Crystals that contain cobalt: transverse speed of sound, Poisson's ratio and Young's modulus

The table below lists the transverse speed of sound, Poisson's ratio and Young's modulus of 10 crystals that contain cobalt. All values were calculated with PET-OMat-S in UPET 0.3.1.

```
crystal,structure,transverse speed of sound (km/s),Poisson's ratio,Young's modulus (GPa)
MnFe2Co,P-6m2,3.730,0.23,314
TiNb3Co8,P-4m2,3.514,0.27,276
Al5Co2Ru3,C2/m,3.855,0.26,269
Mn2AlCo4Ge,P4/nmm,3.590,0.29,264
MnCo3Ni,R3m,3.321,0.21,238
HfCoRuSi2,Cmme,3.008,0.31,214
CoRuB,Fmmm,2.814,0.37,203
CoPd3Pt2Si3,Pm,1.981,0.38,120
TiCoGe2,Pmn2_1,2.417,0.36,115
Fe2CoCu,P2/m,2.203,0.38,113
```

Of all the crystals in the table, MnFe2Co had the highest Young's modulus (314 GPa), and Fe2CoCu had the lowest Young's modulus (113 GPa). I found that a higher Young's modulus usually went together with a higher transverse speed of sound.

This did not hold for MnFe2Co and Al5Co2Ru3. The Young's modulus of MnFe2Co was higher, 314 GPa against 269 GPa, yet its transverse speed of sound was lower, 3.730 km/s against 3.855 km/s. The 3 crystals that contain manganese had a mean Young's modulus of 272 GPa, while the mean for the remaining crystals was 187 GPa.